### A survey of effective electron mass, effective hole mass and density in crystals of four elements

Below, 17 crystals of four elements are compared by their effective electron mass, effective hole mass and density, each calculated with SCAN as implemented in VASP.

```
crystal     structure  electron mass (mₑ)  hole mass (mₑ)  density (g/cm³)
YGa3InN5         Imm2                 0.4           0.536             7.20
HfTiPb2O6       Fm-3m                 0.8           0.461             9.50
LuSc2AlO6       P-6m2                 0.6           1.194             5.40
Pb2SeSO6           Pm                 0.6           1.909             6.92
K3NaTe2O6         P-3                 1.2           2.032             3.76
NaGa2AgTe4        I-4                 0.1           0.257             5.06
AlAuAsCl          R3m                 0.3           0.367             5.62
MgZn2CdO4          Pm                 0.2           0.641             5.14
InB2PN2          P3m1                 0.2           0.331             4.89
Ag2PtI3Br        Amm2                 0.4           0.992             6.77
CsPbI2Br       P4/mmm                 0.2           0.147             4.76
Al2CuAgTe4      I-42m                 0.1           0.251             5.36
ScGaB2N4        P-42m                 1.1           1.232             4.45
Ga2BSbAs2        P3m1                 0.2           0.135             5.51
Sc2Au2GeSn      P-4m2                 0.6           0.258             8.94
La2HSe2F        P-6m2                 0.4           1.012             6.17
YAl3InN5         Imm2                 0.5           0.486             5.65
```

The highest density in the table belongs to HfTiPb2O6 (9.50 g/cm³), and the lowest to K3NaTe2O6 (3.76 g/cm³). The density does not follow the effective electron mass in any clear way across this set. These calculations cannot show whether all of the crystals here can be made, and a few of them exist only on paper so far.